The formation energy and density of states near the Fermi level below are computed values. We got them with PBEsol in SIESTA 5.4.2, for 8 crystals that contain carbon. The mean atomic mass is just the formula, worked out. No calculation needed.

```
crystal	structure	formation energy (eV/atom)	mean atomic mass (u)	DOS within 0.2 eV of the Fermi level (states/eV per atom)
Zr4Bi4C	I4/mmm	0.32	134.8	0.960
ZrTaC2	P-4m2	-0.22	74.0	0.352
Ta2Nb3CN4	I4/mmm	-1.22	70.9	0.411
Al2Mo4CN	P-3m1	-0.30	58.0	0.787
TaSi3Ge2C2	P3m1	0.34	54.3	0.423
Ti4AsC	I-4m2	-0.27	46.4	0.954
NbVC2	P4/mmm	-0.54	42.0	0.505
SrHfB4C4	P4/m	-0.26	35.7	0.088
```

The formation energy runs from -1.22 eV/atom for Ta2Nb3CN4 up to 0.34 eV/atom for TaSi3Ge2C2. Compare the mean atomic mass with the formation energy. There's no clear pattern in this table.